Using VASP at the PBE level, we computed the band gap and formation energy of 12 crystals of space group Cm that contain oxygen. The table collects these results. The column with the mean atomic mass comes straight from the formula, not from the calculations. Calculated with PBE, band gaps are usually smaller than the measured ones.

```
crystal     band gap (eV)  formation energy (eV/atom)  mean atomic mass (u)
ZrWP2O2               0.0                       −1.29                    62
NiSnBi2O6             0.0                       −1.15                    69
MnFeP2O6              0.0                       −1.45                    27
MgCd2O3               0.6                       −1.55                    50
HfSiGeSnO8            2.3                       −2.27                    44
Y2ZrHfO7              3.8                       −3.43                    51
ZnSnO3                0.0                       −1.37                    46
Ca2ZnCdO4             1.6                       −2.02                    40
ZrHf3O8               4.7                       −3.50                    63
HfTiGe2O8             2.8                       −2.42                    42
HfGe2SnO8             2.1                       −2.04                    48
NaSn2HO5              0.0                       −1.39                    38
```

The 5 crystals that contain hafnium have a mean band gap of 3.1 eV, the others one of 0.3 eV. In most cases, the crystal with the higher formation energy has the smaller band gap.